The table below lists the band gaps of 8 crystals that contain sodium, as calculated with DD-r2SCANH in VASP. The crystal structures used here had previously been relaxed with PBEsol. The values of mean atomic mass were taken from the formulas and are not outputs of the calculations.

\begin{tabular}{lrr}
\hline
crystal & mean atomic mass (u) & band gap (eV) \\
\hline
Na2AlH4ClO4 (P4/nmm) & 15 & 9.08 \\
Na2GaH4ClO4 (P4/nmm) & 18 & 8.53 \\
Na2ScH4ClO4 (P4/nmm) & 16 & 8.53 \\
K3NaH4S4 (P1) & 23 & 6.11 \\
KNa3H4S4 (P1) & 20 & 6.01 \\
NaTaO3 (cubic perovskite) & 50 & 4.26 \\
NaAl2AgTe4 (I-4) & 87 & 2.70 \\
NaTaO2 (P6\_3/mmc) & 59 & 2.56 \\
\hline
\end{tabular}

The band gap ranges from 2.56 eV for NaTaO2 to 9.08 eV for Na2AlH4ClO4. The data indicate that band gap and mean atomic mass tend to move in opposite directions. A larger band gap is mostly accompanied by a lower mean atomic mass. The tendency is not followed by K3NaH4S4 and KNa3H4S4. Here K3NaH4S4 has the larger band gap, 6.11 eV compared with 6.01 eV, while its mean atomic mass of 23 u is higher than the value of 20 u for KNa3H4S4. Averaged over the 5 crystals that contain hydrogen, the band gap is 7.65 eV. For the others, the average is 3.17 eV.